This table contains outward shift of the neighbours and maximum gap near the Fermi level of 8 copper vacancies. The values come from PBE calculations run in Quantum ESPRESSO.

| crystal | crystal structure | defect | mean outward shift of neighbours (Å) | max. gap near the Fermi level (eV) |
|---|---|---|---|---|
| Cu2O | Pn-3m | Cu vacancy, cell of 23 atoms | −0.11 | 0.59 |
| CuBiSeO | P4/nmm | Cu vacancy, cell of 31 atoms | −0.02 | 0.42 |
| ScCuS2 | P3m1 | Cu vacancy, cell of 35 atoms | 0.02 | 1.02 |
| GaCuO2 | P6_3/mmc | Cu vacancy, −1% biaxial strain in the (0001) plane, cell of 31 atoms | 0.05 | 1.20 |
| AlInCu2O4 | R-3m | Cu vacancy, cell of 31 atoms | 0.07 | 1.08 |
| GaInCu2O4 | P-3m1 | Cu vacancy, cell of 31 atoms | 0.07 | 0.74 |
| CaCuF4 | I4/mcm | Cu vacancy, cell of 23 atoms | 0.15 | 4.44 |
| KNb2CuO6 | R32 | Cu vacancy, cell of 39 atoms | 0.30 | 1.12 |

The largest outward shift of the neighbours in the table belongs to the Cu vacancy in KNb2CuO6 (0.30 Å), the smallest to the Cu vacancy in Cu2O (−0.11 Å). Where the outward shift of the neighbours is larger, the maximum gap near the Fermi level is usually larger too. Compared with the Cu vacancy in GaCuO2, the Cu vacancy in AlInCu2O4 has a larger outward shift of the neighbours (0.07 Å against 0.05 Å) but a smaller maximum gap near the Fermi level (1.08 eV against 1.20 eV), contrary to the tendency.